Band gap and density of crystals that contain oxygen

For 9 crystals that contain oxygen, the table gives band gap and density as calculated with vdW-DF-cx in SIESTA. Only the formula is needed for the mean atomic mass, so this column is not a calculated result.

| crystal | structure | mean atomic mass (u) | band gap (eV) | density (g/cm³) |
|---|---|---|---|---|
| LaLuO3 | I4/mcm | 72.4 | 2.28 | 8.32 |
| BaSrHf2O6 | Amm2 | 67.8 | 3.59 | 7.94 |
| Ti2SnPb3O9 | P-3m1 | 65.3 | 2.31 | 8.48 |
| AlAuO2 | P4/mmm | 64.0 | 0.00 | 8.49 |
| NbAuSe2O7 | Cmcm | 50.9 | 0.55 | 6.14 |
| Sr2HfTiO6 | Fm-3m | 49.8 | 2.52 | 6.44 |
| BaSrTi2O6 | Pmm2 | 41.7 | 1.81 | 5.60 |
| Ge2OF2 | C2/m | 39.9 | 3.09 | 4.25 |
| SnSiO4 | Cmmm | 35.1 | 1.53 | 5.70 |

- The density is highest for AlAuO2 (8.49 g/cm³) and lowest for Ge2OF2 (4.25 g/cm³).
- As a rule, a higher density goes with a higher mean atomic mass in this table.
- AlAuO2 runs against this: its density is higher than that of LaLuO3 (8.49 g/cm³ against 8.32 g/cm³), yet its mean atomic mass, 64.0 u, is lower than the 72.4 u of LaLuO3.
- Formula used: density = mean atomic mass / volume per atom, times 1.6605 to convert from u/Å³ to g/cm³.

Calculations of this kind do not show whether all of these crystals can be made, and some of them exist only on paper.